Band gap, birefringence and refractive index of crystals that contain titanium

Below are the band gap, birefringence and refractive index for 8 crystals that contain titanium, calculated with LDA as implemented in VASP. The geometries used here come from an earlier relaxation with r2SCAN. Unlike the other columns, the mean atomic mass is simply worked out from the formula.

```
crystal    structure  band gap (eV)  mean atomic mass (u)  birefringence, extraordinary less ordinary index  long-wavelength refractive index
TiO2          rutile          1.768                  26.6                                             0.262                               2.8
PbTiO3          P4mm          1.678                  60.6                                            -0.094                               2.6
BaTiO3           R3m          2.387                  46.6                                            -0.122                               2.4
Ba2ZrTiO6      Fm-3m          2.272                  51.0                                             0.000                               2.4
Sr2TiO4       I4/mmm          1.917                  41.0                                            -0.076                               2.3
Sr3HfTiO7       I4mm          1.784                  50.1                                            -0.029                               2.2
CaTiO3           R-3          3.600                  27.2                                            -0.252                               2.2
SrCaTi2O6         R3          3.531                  31.9                                            -0.242                               2.2
```

Crystals with a higher refractive index tend to have a smaller band gap, though the trend is not strict. This does not hold for BaTiO3 and Sr3HfTiO7: the refractive index of BaTiO3 is higher (2.4 compared with 2.2), but its band gap is larger, 2.387 eV against 1.784 eV. Averaged over the 3 entries that contain strontium, the refractive index is 2.2, while the remaining crystals average 2.5.